The effective electron masses were calculated for 17 crystals that contain gallium. The method is PBEsol+D3(BJ). The program is GPAW. The crystal structures were relaxed beforehand with a different method, PBE. The mean atomic mass comes from the formula, not from the calculations.

| crystal | structure | mean atomic mass (u) | electron mass (mₑ) |
|---|---|---|---|
| Na2AlGaSi4O12 | C2 | 22 | 0.441 |
| KGaF4 | I4/mcm | 31 | 0.705 |
| MgZnGa4O8 | F-43m | 35 | 0.239 |
| AlGa5N6 | Cm | 38 | 0.183 |
| AlGaIn2O6 | P-6m2 | 42 | 0.215 |
| AlGaInN3 | Pmm2 | 42 | 0.147 |
| AlGa2InS6 | Cm | 47 | 0.178 |
| Ga2InN3 | Imm2 | 49 | 0.074 |
| AlGa2AsP2 | P3m1 | 51 | 0.137 |
| Ga5InP6 | Cm | 54 | 0.128 |
| Al2Ga3As4P | Cm | 59 | 0.066 |
| Ga2AsP | Cm | 61 | 0.053 |
| GaInP2 | P-4m2 | 62 | 0.062 |
| Al2Ga2InAs4P | Cm | 64 | 0.053 |
| Al2GaIn2As4P | Cm | 68 | 0.043 |
| Ga4Ag4TeSeS6 | P1 | 69 | 0.096 |
| AlGaSbAs | I2_12_12_1 | 73 | 0.041 |

Crystals with a larger effective electron mass mostly have a lower mean atomic mass. Ga4Ag4TeSeS6 is an exception. Its effective electron mass is larger than that of Ga2AsP (0.096 mₑ against 0.053 mₑ). But its mean atomic mass is higher: 69 u against 61 u. The largest value of the effective electron mass is 0.705 mₑ, for KGaF4. The smallest is 0.041 mₑ, for AlGaSbAs.